# Calculated maximum atomic spin moment, distance to the site's neighbours and change in volume per atom of point defects in crystals that contain gallium

Below are 10 point defects in crystals that contain gallium with their maximum atomic spin moment, distance to the site's neighbours and change in volume per atom. The values come from r2SCAN calculations run in the unnamed code.

<table>
<tr><th>crystal</th><th>crystal structure</th><th>defect</th><th>max. spin moment of an atom (μB)</th><th>mean distance to neighbours (Å)</th><th>change in volume (%)</th></tr>
<tr><td>Ga3InO6</td><td>Cm</td><td>N-doped, cell of 30 atoms</td><td>0.657</td><td>1.958</td><td>0.825</td></tr>
<tr><td>InGaZnO4</td><td>R3m</td><td>Mn-doped, cell of 28 atoms</td><td>4.201</td><td>2.051</td><td>0.837</td></tr>
<tr><td>Ga2S3</td><td>P6_1</td><td>As-doped, cell of 30 atoms</td><td>0.349</td><td>2.420</td><td>0.596</td></tr>
<tr><td>ScGaIn2O6</td><td>R3</td><td>Cd-doped, cell of 40 atoms</td><td>0.115</td><td>2.222</td><td>2.533</td></tr>
<tr><td>GaP</td><td>wurtzite</td><td>4.17% Se</td><td>0.201</td><td>2.586</td><td>1.206</td></tr>
<tr><td>Al2GaAsP2</td><td>I-4m2</td><td>10% Pb</td><td>0.136</td><td>2.714</td><td>2.780</td></tr>
<tr><td>NbGaO4</td><td>P2/c</td><td>Mo-doped, cell of 48 atoms</td><td>0.562</td><td>1.979</td><td>-0.103</td></tr>
<tr><td>GaAlN2</td><td>Cm</td><td>Cd-doped, cell of 36 atoms</td><td>0.175</td><td>2.174</td><td>2.565</td></tr>
<tr><td>ScAl2GaN4</td><td>Pm</td><td>Cd-doped, cell of 32 atoms</td><td>0.149</td><td>2.180</td><td>2.393</td></tr>
<tr><td>GaN</td><td>wurtzite</td><td>Pt-doped, cell of 36 atoms</td><td>1.183</td><td>2.110</td><td>1.528</td></tr>
</table>

The maximum atomic spin moment mostly runs against the distance to the site's neighbours. A larger distance to the site's neighbours usually comes with a smaller maximum atomic spin moment. Not every crystal fits. Mn-doped InGaZnO4 has the larger distance to the site's neighbours (2.051 Å, against 1.958 Å for N-doped Ga3InO6) but the larger maximum atomic spin moment (4.201 μB, against 0.657 μB). Crystals that contain oxygen, 4 in all, average 2.053 Å in distance to the site's neighbours, against 2.364 Å for the rest. At one end of the distance to the site's neighbours column stands Al2GaAsP2 with 10% Pb with 2.714 Å. At the other end stands N-doped Ga3InO6 with 1.958 Å.